## The band gap, surface energy and ionisation energy of films that contain germanium

Using GPAW 26.7.0 at the PBE level, we obtain the band gap, surface energy and ionisation energy for 14 films that contain germanium. The table below summarizes them.

```json
[
  {"crystal": "SiGeO4(010)", "crystal structure": "P2_1/c", "film": "8.7 Å", "band gap (eV)": 2.8, "surface energy (J/m²)": 0.853, "ionisation energy (eV)": 8.4},
  {"crystal": "KNaGeF6(110)", "crystal structure": "F-43m", "film": "8.8 Å", "band gap (eV)": 5.3, "surface energy (J/m²)": 0.291, "ionisation energy (eV)": 8.4},
  {"crystal": "GeSnO4(010)", "crystal structure": "P2_1/c", "film": "9.9 Å", "band gap (eV)": 1.0, "surface energy (J/m²)": 1.118, "ionisation energy (eV)": 7.6},
  {"crystal": "ZrGeO4(001)", "crystal structure": "I4_1/a", "film": "5.3 Å", "band gap (eV)": 3.5, "surface energy (J/m²)": 0.819, "ionisation energy (eV)": 7.4},
  {"crystal": "SiGeN2O(100)", "crystal structure": "P2_1", "film": "14.5 Å", "band gap (eV)": 2.8, "surface energy (J/m²)": 1.577, "ionisation energy (eV)": 6.8},
  {"crystal": "SrCdGeTe4(100)", "crystal structure": "P-42m", "film": "21.0 Å", "band gap (eV)": 0.3, "surface energy (J/m²)": 0.128, "ionisation energy (eV)": 5.3},
  {"crystal": "Ge2TeS(010)", "crystal structure": "Cm", "film": "6.0 Å", "band gap (eV)": 0.8, "surface energy (J/m²)": 0.287, "ionisation energy (eV)": 5.0},
  {"crystal": "GeSnS2(010)", "crystal structure": "Cm", "film": "4.0 Å", "band gap (eV)": 1.3, "surface energy (J/m²)": 0.085, "ionisation energy (eV)": 4.9},
  {"crystal": "Ge2SnTeSe2(11-20)", "crystal structure": "P3m1", "film": "4.2 Å", "band gap (eV)": 1.0, "surface energy (J/m²)": 0.155, "ionisation energy (eV)": 4.9},
  {"crystal": "Si2GeC(100)", "crystal structure": "Pmn2_1", "film": "8.4 Å", "band gap (eV)": 0.3, "surface energy (J/m²)": 0.565, "ionisation energy (eV)": 4.9},
  {"crystal": "Ge2SnTe2Se(010)", "crystal structure": "Cm", "film": "6.3 Å", "band gap (eV)": 0.8, "surface energy (J/m²)": 0.275, "ionisation energy (eV)": 4.8},
  {"crystal": "Cu2GeS3(010)", "crystal structure": "Cc", "film": "17.0 Å", "band gap (eV)": 0.3, "surface energy (J/m²)": 0.493, "ionisation energy (eV)": 4.8},
  {"crystal": "GeTe(11-20)", "crystal structure": "R3m", "film": "8.4 Å", "band gap (eV)": 0.7, "surface energy (J/m²)": 0.207, "ionisation energy (eV)": 4.8},
  {"crystal": "SiGe6C(11-20)", "crystal structure": "P3m1", "film": "3.9 Å", "band gap (eV)": 0.5, "surface energy (J/m²)": 0.533, "ionisation energy (eV)": 4.6}
]
```

A mean ionisation energy of 7.5 eV characterizes the 4 crystals that contain oxygen, compared with 5.2 eV for the others. As a rule, though not without exception, the crystals with the larger band gap also show the higher ionisation energy. Ge2SnTe2Se(010) and SrCdGeTe4(100) depart from the trend. With a band gap of 0.8 eV, Ge2SnTe2Se(010) exceeds SrCdGeTe4(100) (0.3 eV), yet the ionisation energy of Ge2SnTe2Se(010), 4.8 eV, is lower than that of SrCdGeTe4(100), 5.3 eV. Another exception involves GeTe(11-20) and Si2GeC(100). Although GeTe(11-20) has the larger band gap of the two, 0.7 eV compared with 0.3 eV, its ionisation energy (4.8 eV) is lower than that of Si2GeC(100) (4.9 eV).